### Calculated formation energy, mean nearest-neighbour distance, density and basal-plane Drude plasma energy for crystals of space group P-3m1

The formation energy, mean nearest-neighbour distance, density and basal-plane Drude plasma energy given below for 11 crystals of space group P-3m1 come from calculations with PBEsol in VASP.

```
crystal   formation energy (eV/atom)  mean nearest-neighbour distance (Å)  density (g/cm³)  basal-plane Drude plasma energy (eV)
La3Sb2S                      −1.5517                                 3.09             6.31                                  3.09
Y3Sb2S                       −1.4743                                 2.92             5.83                                  3.70
Sc3Sb2S                      −1.2749                                 2.76             5.21                                  3.71
ScTi2Ru3                     −0.6765                                 2.63             8.39                                  5.40
Al3Ni2Ru                     −0.6628                                 2.50             6.75                                  5.06
Al3CoNi2                     −0.6410                                 2.45             6.14                                  5.58
Nb3C2                        −0.5827                                 2.16             7.88                                  4.85
YAl2Ge2                      −0.4576                                 2.61             4.71                                  5.66
AlGa2Co2                     −0.3584                                 2.40             7.13                                  4.90
ZnCu3Pd2                     −0.1608                                 2.54            10.13                                  7.14
Cu2Pd                        −0.0516                                 2.54            10.27                                  7.26
```

The highest basal-plane Drude plasma energy in the table belongs to Cu2Pd, at 7.26 eV, while La3Sb2S has the lowest, at 3.09 eV. The basal-plane Drude plasma energy and the formation energy broadly rise together: a higher basal-plane Drude plasma energy usually comes with a higher formation energy. ScTi2Ru3 and Nb3C2 run against this tendency. Although the basal-plane Drude plasma energy of ScTi2Ru3 is higher, 5.40 eV as against 4.85 eV, its formation energy (−0.6765 eV/atom) is lower than that of Nb3C2 (−0.5827 eV/atom).